## Calculated band gaps of crystals of space group P3m1

Quantum ESPRESSO calculations with PBEsol gave the band gaps of the 6 crystals of space group P3m1 in the table. Relaxation of the structures had been done earlier, with LDA. The mean atomic mass is not a calculated result but follows from the formula.

| crystal | mean atomic mass (u) | band gap (eV) |
|---|---|---|
| InCoCu | 79 | 0.00 |
| Al3Ga3Sb5As | 81 | 0.00 |
| Si3Sn | 51 | 0.00 |
| Mg3ZnSe4 | 57 | 1.96 |
| Mg3ZnO4 | 25 | 2.15 |
| Mg3ZnS4 | 33 | 2.73 |

A larger band gap generally goes with a lower mean atomic mass here, though not in every case. Not every pair fits. Although the band gap of Mg3ZnSe4 is larger than that of Si3Sn (1.96 eV, 0.00 eV), its mean atomic mass, 57 u, is higher than the 51 u of Si3Sn. Crystals that contain zinc (3 in the table) average 2.28 eV in band gap, while the others average 0.00 eV. No steady rise or fall in band gap appears down the group: Mg3ZnO4 2.15 eV, Mg3ZnS4 2.73 eV, Mg3ZnSe4 1.96 eV.